**Calculated effective hole mass, band gap and electron affinity of sheets that contain selenium**

What follows are 9 sheets that contain selenium with their effective hole mass, band gap and electron affinity. Every value comes from our own LDA calculations in SIESTA.

| crystal | form | hole mass (mₑ) | band gap (eV) | electron affinity (eV) |
|---|---|---|---|---|
| ZrHfSe4 | single layer | 0.155 | 0.354 | 5.339 |
| Sc2TeSe2 | single layer | 0.162 | 0.916 | 4.811 |
| Hf3TeSeS4 | single layer | 0.206 | 0.493 | 5.188 |
| In4Te2SeS | single layer | 0.245 | 1.504 | 4.367 |
| WSe2 | single layer | 0.490 | 1.733 | 3.738 |
| PtSnSe2S2 | 3 layers | 0.513 | 0.584 | 5.061 |
| Bi2TeSe2 | single layer | 0.661 | 1.101 | 5.016 |
| WMoSe4 | 2 layers | 1.377 | 1.197 | 4.231 |
| Al2SeS | single layer | 3.098 | 1.997 | 4.062 |

The effective hole mass ranges from 0.155 mₑ for ZrHfSe4 up to 3.098 mₑ for Al2SeS. There is a rough trend in the table: a larger band gap mostly comes with a larger effective hole mass. For In4Te2SeS and PtSnSe2S2 the rule breaks down. The band gap is 1.504 eV for In4Te2SeS and 0.584 eV for PtSnSe2S2, while the effective hole mass is 0.245 mₑ for In4Te2SeS and 0.513 mₑ for PtSnSe2S2, so the effective hole mass of In4Te2SeS is smaller.